Below are the maximum atomic spin moment and maximum gap near the Fermi level of 10 point defects in crystals that contain aluminium. All values come from PW91 calculations run in GPAW. Before these calculations, all structures were relaxed with PBEsol.

| crystal | crystal structure | defect | max. spin moment of an atom (μB) | max. gap near the Fermi level (eV) |
|---|---|---|---|---|
| AlGa4InP6 | Cm | Ga-on-P antisite (site 2 of 6), cell of 24 atoms | 0.000 | 0.439 |
| Al2Ga3InN6 | P3m1 | N vacancy (site 4 of 6), cell of 35 atoms | 0.054 | 1.093 |
| Al2BN3 | – | N vacancy, sheet, cell of 23 atoms | 0.070 | 2.768 |
| AlB5N6 | R3 | B vacancy (site 1 of 3), cell of 47 atoms | 0.136 | 4.669 |
| LiAlS2 | R3m | Sn-doped, cell of 28 atoms | 0.172 | 1.209 |
| AlGa2InO6 | R3 | Pb-doped, cell of 40 atoms | 0.209 | 1.403 |
| GaAlN2 | P3m1 | Al vacancy (site 2 of 2), cell of 31 atoms | 0.246 | 1.503 |
| AlGa3O6 | R3 | Ga vacancy (site 3 of 3), cell of 39 atoms | 0.282 | 3.142 |
| Al2O3 | R-3c | As-doped, cell of 40 atoms | 0.292 | 2.382 |
| GaAl3N4 | P3m1 | Fe-doped, cell of 32 atoms | 3.654 | 0.650 |

The maximum atomic spin moment does not follow the maximum gap near the Fermi level in any obvious way here. Among the 6 crystals that contain gallium, the mean maximum gap near the Fermi level comes to 1.372 eV. The other crystals reach a mean of 2.757 eV. The maximum gap near the Fermi level is largest for the B vacancy in AlB5N6 (4.669 eV) and smallest for the Ga-on-P antisite in AlGa4InP6 (0.439 eV).